## Lattice parameter b and lattice parameter c of crystals of space group Pmmm that contain oxygen

Here are 9 crystals of space group Pmmm that contain oxygen, with their lattice parameter b and lattice parameter c as calculated with r2SCAN+rVV10 using the unnamed plane-wave code.

<table>
<tr><th>crystal</th><th>b (Å)</th><th>c (Å)</th></tr>
<tr><td>SrHfTiPbO6</td><td>5.646</td><td>5.6723</td></tr>
<tr><td>SrHfSnPbO6</td><td>5.759</td><td>5.7686</td></tr>
<tr><td>BaSrHfSnO6</td><td>5.795</td><td>5.8094</td></tr>
<tr><td>SiGe3O8</td><td>6.126</td><td>6.1626</td></tr>
<tr><td>TiGe3O8</td><td>6.298</td><td>6.3170</td></tr>
<tr><td>Ge3SnO8</td><td>6.336</td><td>6.3830</td></tr>
<tr><td>ZrHfSi2O8</td><td>6.425</td><td>6.5603</td></tr>
<tr><td>ZrHfGe2O8</td><td>6.568</td><td>6.6205</td></tr>
<tr><td>ZrHfSn2O8</td><td>6.783</td><td>6.7996</td></tr>
</table>

ZrHfSn2O8 tops the list for lattice parameter b with 6.783 Å, while SrHfTiPbO6 comes last with 5.646 Å. Here lattice parameter c and lattice parameter b rank the crystals identically, with no exceptions. Along ZrHfSi2O8 6.425 Å, ZrHfGe2O8 6.568 Å, ZrHfSn2O8 6.783 Å, with a single element moving down its group, the lattice parameter b goes up without a break. On average, the lattice parameter b comes to 5.733 Å for the 3 crystals that contain strontium, and to 6.423 Å for the rest.